**Results for crystals that contain oxygen: minimum direct gap and formation energy**

For 9 crystals that contain oxygen, the minimum direct gap and formation energy were calculated with vdW-DF-cx, using SIESTA, and the results are collected in the table.

```
crystal           minimum direct gap (eV)  formation energy (eV/atom)
Sr3SeO2 (I4/mmm)                    2.436                      −2.550
LiNbAlBiO6 (Pm)                     2.823                      −2.533
MoO3 (P2_1/m)                       2.467                      −2.013
TaVO5 (P2_1/m)                      1.705                      −2.728
ZnWO4 (P2/c)                        2.804                      −2.100
SiO2 (P6_222)                       5.691                      −2.672
K3TaO8 (I-42m)                      3.131                      −1.678
La2ScAlO6 (R-3)                     4.307                      −3.785
HfPbO3 (P4mm)                       2.542                      −2.766
```

Sorting by minimum direct gap does not put the formation energy values into any recognisable order.